# Mean nearest-neighbour distance, density and formation energy for a set of crystals that contain silver

Below are the mean nearest-neighbour distance, density and formation energy of 9 crystals that contain silver, all calculated in UPET 0.3.1 at the PET-OMat-S level.

| crystal | structure | mean nearest-neighbour distance (Å) | density (g/cm³) | formation energy (eV/atom) |
|---|---|---|---|---|
| CaMgGaAgSe4 | I-4 | 2.553 | 4.076 | -0.97 |
| Al5NiAg2 | Pmm2 | 2.617 | 5.433 | -0.10 |
| SrAg2S2 | P-3m1 | 2.734 | 5.388 | -0.90 |
| FeAgPd6 | P4/mmm | 2.735 | 10.908 | -0.08 |
| Ag3W4 | Fmm2 | 2.736 | 15.018 | 0.39 |
| AgAu3Sb | P2/m | 2.809 | 12.722 | 0.01 |
| Ag3Pd | Cmmm | 2.879 | 10.470 | -0.06 |
| AgAuSn8 | C222 | 2.921 | 7.860 | -0.03 |
| Sr2AgAuBi2 | P-6m2 | 3.095 | 8.079 | -0.65 |

In most pairs of crystals, the one with the higher formation energy also has the higher density. AgAuSn8 goes against this: its formation energy is higher than that of FeAgPd6 (-0.03 eV/atom against -0.08 eV/atom), yet its density is lower (7.860 g/cm³ against 10.908 g/cm³). The formation energy ranges from -0.97 eV/atom for CaMgGaAgSe4 to 0.39 eV/atom for Ag3W4.